The table lists the density and volume per atom of 12 crystals that contain germanium, calculated with PBE in CP2K 2026.2.

| crystal | density (g/cm³) | volume per atom (Å³) |
|---|---|---|
| Si5Ge5Sn2 (Pm) | 4.2 | 24.45 |
| CoPtSiGe (P4mm) | 10.5 | 14.00 |
| TaNbW6Si6Ge2 (Fmm2) | 11.4 | 15.37 |
| CeFeCoGe2 (I-4m2) | 8.0 | 16.71 |
| LaMn2Ge2 (I4/mmm) | 7.0 | 18.59 |
| Si3Ge4Sn (Amm2) | 4.3 | 23.93 |
| TiGeO3 (Amm2) | 4.4 | 12.69 |
| ZrTiSi2Ge2 (F222) | 5.7 | 16.51 |
| SiGe (P6_3mc) | 3.8 | 22.04 |
| Ti4Co7Ge6 (Im-3m) | 7.7 | 13.27 |
| Si5Ge3 (P1) | 3.8 | 19.74 |
| HfSiGe3SnP8 (Pm) | 3.8 | 24.48 |

Range of the volume per atom: from 12.69 Å³ for TiGeO3 to 24.48 Å³ for HfSiGe3SnP8. Where the density is higher, the volume per atom is usually smaller. One case against the trend: for CeFeCoGe2 the density is 8.0 g/cm³ and the volume per atom is 16.71 Å³, for TiGeO3 the density is 4.4 g/cm³ and the volume per atom is 12.69 Å³. The higher density here comes with the larger volume per atom. Density is mean atomic mass over volume per atom. For CeFeCoGe2 the volume is larger, but the mean atomic mass is 80.0 u against 33.7 u for TiGeO3, so CeFeCoGe2 comes out denser. The same holds for Si5Ge5Sn2 against SiGe: density 4.2 g/cm³ against 3.8 g/cm³, hence higher for Si5Ge5Sn2, while the volume per atom of Si5Ge5Sn2 (24.45 Å³) is larger than the 22.04 Å³ of SiGe. Why Si5Ge5Sn2 is denser than SiGe despite more volume per atom: its atoms are heavier on average (61.7 u against 50.4 u).